## Crystals that contain chromium: volume per atom and transverse speed of sound

The table lists the volume per atom and transverse speed of sound of 18 crystals that contain chromium, calculated with SevenNet-l3i5 in SevenNet.

| crystal | structure | volume per atom (Å³) | transverse speed of sound (km/s) |
|---|---|---|---|
| Cr3NiBi4 | P-3m1 | 22.98 | 1.411 |
| MnCrSe2 | P4/mmm | 19.07 | 2.094 |
| MnCrSb2 | Pnnm | 20.03 | 2.143 |
| CrW3MoN5 | P3m1 | 10.10 | 2.425 |
| Hf4Cr2C3N3 | Pm | 11.37 | 2.580 |
| CrAlFe2 | Heusler | 11.39 | 2.917 |
| Hf3CrMo2N6 | P3m1 | 10.83 | 3.058 |
| CrMoC | P3m1 | 11.42 | 3.107 |
| Nb2CrCN2 | Immm | 10.39 | 3.385 |
| CrMo3C2N2 | P-6m2 | 9.89 | 3.456 |
| CrCoNi2B4 | Pm | 8.21 | 3.540 |
| CrMoC2 | R-3m | 9.57 | 3.557 |
| Cr2Al2C3 | C2/m | 10.24 | 3.752 |
| NbCrSi3C5 | P3m1 | 11.32 | 4.095 |
| NbCrCN | P4/mmm | 10.18 | 4.124 |
| CrMoC2 | Pmm2 | 9.48 | 4.744 |
| TiCr4CN4 | P3m1 | 8.60 | 4.798 |
| VCr2N3 | R32 | 8.27 | 5.261 |

VCr2N3 has the highest transverse speed of sound in the table (5.261 km/s), and Cr3NiBi4 has the lowest transverse speed of sound (1.411 km/s). Across the table, the transverse speed of sound largely falls as the volume per atom rises. The trend does not hold for NbCrSi3C5 compared with CrW3MoN5. With a volume per atom of 11.32 Å³ against 10.10 Å³, NbCrSi3C5 still has the higher transverse speed of sound, 4.095 km/s against 2.425 km/s. Of the entries, 10 contain carbon. Their mean transverse speed of sound is 3.760 km/s, compared with 2.856 km/s for the remainder. The volume per atom of CrCoNi2B4 (8.21 Å³) is close to that of VCr2N3 (8.27 Å³). Their transverse speeds of sound, 3.540 km/s and 5.261 km/s, are not.